Calculations with PBEsol, run in VASP, provide the density, formation energy and volume per atom of the 9 crystals that contain indium listed below. The mean atomic mass given in the table is derived from the composition rather than from the calculations.

```
crystal        structure  density (g/cm³)  formation energy (eV/atom)  mean atomic mass (u)  volume per atom (Å³)
InAgSn              Amm2            8.430                      -0.005                113.80                22.416
GaIn5As5N             Cm            5.780                      -0.092                 86.04                24.716
AlGa3InSb5            Pm            5.316                      -0.089                 95.98                29.980
MgZnGa2In2O8          Pm            5.948                      -1.921                 41.91                11.700
AlGa3InSbAs4          Cm            5.135                      -0.245                 77.24                24.980
In3SbP2               Pm            5.181                      -0.123                 88.03                28.214
Ga3In2SbAs3N3       P31m            6.184                      -0.037                 68.95                18.515
AlIn2Sb3              Pm            5.258                      -0.078                103.65                32.737
InB5Sb4As2          P3m1            5.990                       0.332                 67.15                18.615
```

As a rule, those crystals whose volume per atom is larger have a density that is lower. Not every pair follows the trend. InAgSn, whose volume per atom is larger than that of MgZnGa2In2O8 (22.416 Å³ versus 11.700 Å³), has a density of 8.430 g/cm³, which is higher than the 5.948 g/cm³ found for MgZnGa2In2O8. InAgSn takes up more volume per atom than MgZnGa2In2O8 yet is denser. The heavier average mass of its atoms, 113.80 u against 41.91 u, accounts for this.